Below are the volume per atom, elastic constant C44, bulk modulus and elastic constant C13 of 13 crystals that contain magnesium. All values come from calculations with PET-OMAD-S in UPET.

```
crystal,volume per atom (Å³),C44 (GPa),bulk modulus (GPa),C13 (GPa)
CaMgGe2O6 (R-3),12.3,37,112,34.4
Li3MgAl4 (P-4m2),16.7,25,46,42.4
Mg5Ge3H (I4/mcm),17.4,25,57,37.4
Mg2ZnGeS4 (P4mm),17.4,41,74,38.1
LiMg (WC type),20.9,12,24,8.2
MgCd5Se3S3 (P3m1),26.1,13,54,39.7
Mg6TeSe5 (R3),27.2,11,42,31.2
MgZn2Te3 (P3m1),29.7,15,43,26.8
MgZn2Te3 (I-4m2),29.7,23,43,35.8
KLiMgTe2 (I-4m2),29.9,3,19,9.2
La6MgZn (P4/mmm),30.1,13,34,25.4
MgZnTe2 (P-4m2),30.6,21,41,34.5
Mg2AlAgTe4 (I-42m),31.6,19,40,33.4
```

The bulk modulus ranges from 19 GPa for KLiMgTe2 to 112 GPa for CaMgGe2O6. The elastic constant C44 mostly follows the bulk modulus: crystals with a higher bulk modulus generally show a higher elastic constant C44. Compare MgCd5Se3S3 with MgZnTe2: the bulk modulus is higher for MgCd5Se3S3 (54 GPa) than for MgZnTe2 (41 GPa), while the elastic constant C44 of MgCd5Se3S3 (13 GPa) is lower than that of MgZnTe2 (21 GPa). This is an exception to the tendency. The tendency is broken once more by Mg6TeSe5 and La6MgZn. For Mg6TeSe5 we find a bulk modulus of 42 GPa, and for La6MgZn one of 34 GPa, so Mg6TeSe5 has the higher bulk modulus. Its elastic constant C44, however, is 11 GPa and therefore lower than the 13 GPa found for La6MgZn.